## Computed outward shift of the neighbours and defect formation energy for point defects in crystals that contain arsenic

The table lists the outward shift of the neighbours and defect formation energy of 12 point defects in crystals that contain arsenic. All values were calculated with MACE-MPA-0+D3(BJ) in MACE 0.3.16.

| crystal | crystal structure | defect | mean outward shift of neighbours (Å) | defect formation energy (eV) |
|---|---|---|---|---|
| B6AsP5 | Cm | As-on-P antisite (site 5 of 5), cell of 36 atoms | 0.06 | 0.92 |
| Al3SbAsP | Cm | Al-on-Sb antisite, cell of 54 atoms | -0.09 | 1.77 |
| BAs | wurtzite | B-on-As antisite, cell of 36 atoms | -0.19 | 1.93 |
| Sr3As2O8 | R-3m | O vacancy (3-fold site), cell of 51 atoms | -0.21 | 3.03 |
| Ga5As3N2 | Imm2 | As vacancy (site 1 of 2), cell of 29 atoms | -0.35 | 1.48 |
| Al2In2BAs5 | Cm | In vacancy (site 2 of 2), cell of 29 atoms | -0.37 | 1.76 |
| Ga3As2P | P3m1 | As vacancy (site 1 of 2), cell of 23 atoms | -0.43 | 2.64 |
| Ga6AsP5 | P3m1 | P vacancy (site 2 of 5), cell of 35 atoms | -0.44 | 2.69 |
| Ga3In4As7 | R3m | In vacancy (site 2 of 4), cell of 41 atoms | -0.45 | 2.21 |
| GaIn3As2P2 | Pmm2 | As vacancy (next to 4 In), cell of 31 atoms | -0.48 | 1.72 |
| InAs | zinc blende | As vacancy, cell of 31 atoms | -0.56 | 1.63 |
| Al3Sb2As | Imm2 | Sb vacancy, cell of 29 atoms | -0.62 | 2.73 |

The defect formation energy does not tell us much about the outward shift of the neighbours here. Take the 3 crystals that contain boron. Their outward shifts of the neighbours average -0.17 Å. The remaining crystals average -0.40 Å. Each defect is neutral. Its energy assumes that atoms are exchanged with the pure elements.